**Crystals of space group P6_222: lattice parameter c, mean nearest-neighbour distance and density**

Set: 6 crystals of space group P6_222. Quantities: lattice parameter c, mean nearest-neighbour distance and density. Source: MS2 calculations in VASP 6.6.1. Mean atomic mass is a property of the formula, not an output of the calculations.

```
crystal   c (Å)  mean nearest-neighbour distance (Å)  density (g/cm³)  mean atomic mass (u)
WSi2     6.5977                                 2.56             10.0                    80
CrSi2    6.2961                                 2.45              5.2                    36
SnO2     6.5864                                 1.93              3.7                    50
GeO2     5.9683                                 1.76              3.4                    35
SiO2     5.5424                                 1.61              2.4                    20
TiO2     6.2806                                 1.82              2.2                    27
```

Top of the range in lattice parameter c: WSi2, 6.5977 Å. Bottom: SiO2, 5.5424 Å. A larger mean nearest-neighbour distance usually goes with a larger lattice parameter c in this table. Compare CrSi2 and SnO2. CrSi2 has the larger mean nearest-neighbour distance, 2.45 Å against 1.93 Å. Its lattice parameter c, 6.2961 Å, is still smaller than the 6.5864 Å of SnO2.